**Computed volume per atom and density for a set of crystals of space group C2/m**

I calculated the volume per atom and density of 13 crystals of space group C2/m with PBE, using VASP 6.6.1, and the values are collected below. Unlike the other columns, the mean atomic mass follows directly from the formula.

```
crystal   mean atomic mass (u)  volume per atom (Å³)  density (g/cm³)
Be3B2                       10                   7.7             2.09
MgO                         20                   9.5             3.52
NiO2                        30                  11.1             4.51
Cr                          52                  11.8             7.33
TaH4                        37                  13.2             4.67
CuW2                       144                  14.9            16.04
Al2Cu                       39                  15.7             4.14
Li7Sb                       21                  17.7             2.00
Ge3P4                       49                  19.2             4.23
TiCl2F                      34                  21.7             2.64
LiMg2Sn2                    59                  25.0             3.89
PbTe2                      154                  34.0             7.52
Cs                         133                 115.6             1.91
```

At the top of the range in volume per atom is Cs with 115.6 Å³, at the bottom Be3B2 with 7.7 Å³. Crystals with a higher mean atomic mass mostly have a larger volume per atom as well. Compared with Li7Sb, Cr has a higher mean atomic mass (52 u against 21 u) and still a volume per atom that is smaller (11.8 Å³ against 17.7 Å³).